The table lists volume per atom and heat capacity at 300 K for 10 crystals of three elements, calculated with PBEsol in VASP.

```
crystal                volume per atom (Å³)  isobaric heat capacity at 300 K (J/(K·mol of atoms))
Ta2MoN3 (P-6m2)                       10.43                                                 19.47
Rb3VO8 (I-42m)                        15.72                                                 21.03
RuMoSi (half-Heusler)                 15.88                                                 22.42
CaCdF4 (P4/mmm)                       13.22                                                 22.86
In3BSb4 (P-43m)                       29.76                                                 23.46
NaLiS (half-Heusler)                  19.40                                                 23.52
BeCd3Te4 (P-43m)                      30.78                                                 23.70
Ga4Sb3As (P-43m)                      27.05                                                 23.81
InAgAu (half-Heusler)                 21.52                                                 25.20
BaICl (P4/nmm)                        34.01                                                 25.49
```

The volume per atom ranges from 10.43 Å³ for Ta2MoN3 to 34.01 Å³ for BaICl. Crystals with a higher heat capacity at 300 K mostly have a larger volume per atom. Compared with In3BSb4, InAgAu has the higher heat capacity at 300 K (25.20 J/(K·mol of atoms) against 23.46 J/(K·mol of atoms)), yet its volume per atom of 21.52 Å³ is smaller than the 29.76 Å³ of In3BSb4.